### Results for sheets that contain selenium: mean nearest-neighbour distance and work function

Using Quantum ESPRESSO 7.5 at the PBEsol level, we calculated the mean nearest-neighbour distance and work function of 11 sheets that contain selenium. The results are tabulated below.

| crystal | mean nearest-neighbour distance (Å) | work function (eV) |
|---|---|---|
| FeSe | 2.273 | 4.4 |
| Fe2SeS | 2.171 | 4.6 |
| Mo3Se4 | 2.524 | 4.8 |
| MnPSe3 | 2.301 | 4.8 |
| VSe2 | 2.456 | 5.0 |
| Zr2TeSe3 | 2.709 | 5.0 |
| SnTeSe | 2.854 | 5.1 |
| ZrTiSe4 | 2.574 | 5.4 |
| ZrW2MoSe8 | 2.540 | 5.4 |
| ZrWSe4 | 2.566 | 5.5 |
| ZrSnSe2S2 | 2.582 | 6.2 |

As a rule, though not in every case, the work function is larger where the mean nearest-neighbour distance is larger. For Zr2TeSe3 and ZrW2MoSe8 the pattern is reversed: Zr2TeSe3 has the larger mean nearest-neighbour distance (2.709 Å vs 2.540 Å) but the smaller work function (5.0 eV vs 5.4 eV). At 2.854 Å, the mean nearest-neighbour distance of SnTeSe is the largest in the set. At the other end, Fe2SeS has a mean nearest-neighbour distance of 2.171 Å.